# Table of density, lattice parameter b and lattice parameter a for crystals of space group Ama2 that contain tellurium

The following table gives density, lattice parameter b and lattice parameter a for 6 crystals of space group Ama2 that contain tellurium, as calculated by GPAW at the PBEsol level.

| crystal | density (g/cm³) | b (Å) | a (Å) |
|---|---|---|---|
| Zn2AlCuTe4 | 5.553 | 8.52 | 8.526 |
| CdCu2SnTeSe3 | 5.919 | 8.35 | 8.350 |
| CdCu2SiTe4 | 5.920 | 8.54 | 8.495 |
| GaAgTe2 | 5.982 | 8.82 | 8.850 |
| ZnCu2GeTe4 | 6.064 | 8.45 | 8.450 |
| GaInHgTe4 | 6.468 | 8.62 | 8.630 |

Lattice parameter a: maximum 8.850 Å for GaAgTe2, minimum 8.350 Å for CdCu2SnTeSe3. A larger lattice parameter b mostly goes with a larger lattice parameter a. CdCu2SiTe4 departs from the tendency relative to Zn2AlCuTe4: lattice parameter b 8.54 Å against 8.52 Å, lattice parameter an 8.495 Å against 8.526 Å. Its lattice parameter a is thus smaller although its lattice parameter b is larger.